## Calculated electron affinity and minimum direct gap of films that contain lead

Listed are 9 films that contain lead with their electron affinity and minimum direct gap, all computed at the PBEsol level in VASP.

```json
[
  {"crystal": "Cd2Pb3Te5(100)", "crystal structure": "C2/m", "film": "19.2 Å", "electron affinity (eV)": 4.5, "minimum direct gap (eV)": 0.7},
  {"crystal": "BaPbO3(100)", "crystal structure": "I4/mcm", "film": "6.0 Å", "electron affinity (eV)": 4.6, "minimum direct gap (eV)": 0.9},
  {"crystal": "SnPb2Se3(11-20)", "crystal structure": "P-3m1", "film": "8.5 Å", "electron affinity (eV)": 3.8, "minimum direct gap (eV)": 0.8},
  {"crystal": "Pb4Te2SeS(010)", "crystal structure": "C2/m", "film": "8.8 Å", "electron affinity (eV)": 3.8, "minimum direct gap (eV)": 1.0},
  {"crystal": "Li2GePbS4(100)", "crystal structure": "I-42m", "film": "6.5 Å", "electron affinity (eV)": 4.3, "minimum direct gap (eV)": 2.1},
  {"crystal": "MgPb3S4(10-10)", "crystal structure": "R-3m", "film": "3.5 Å", "electron affinity (eV)": 4.2, "minimum direct gap (eV)": 0.2},
  {"crystal": "Hg5Ge3Pb2S5(11-20)", "crystal structure": "–", "film": "9 Å, Pb at the surface", "electron affinity (eV)": 3.6, "minimum direct gap (eV)": 0.9},
  {"crystal": "Na2PbO2(010)", "crystal structure": "P2_12_12_1", "film": "6.8 Å", "electron affinity (eV)": 2.3, "minimum direct gap (eV)": 1.5},
  {"crystal": "CaPbS2(11-20)", "crystal structure": "R-3m", "film": "6.1 Å", "electron affinity (eV)": 3.6, "minimum direct gap (eV)": 0.3}
]
```

The minimum direct gap shows no clear dependence on the electron affinity in these data. Li2GePbS4(100) has the largest minimum direct gap in the table (2.1 eV), MgPb3S4(10-10) the smallest minimum direct gap (0.2 eV).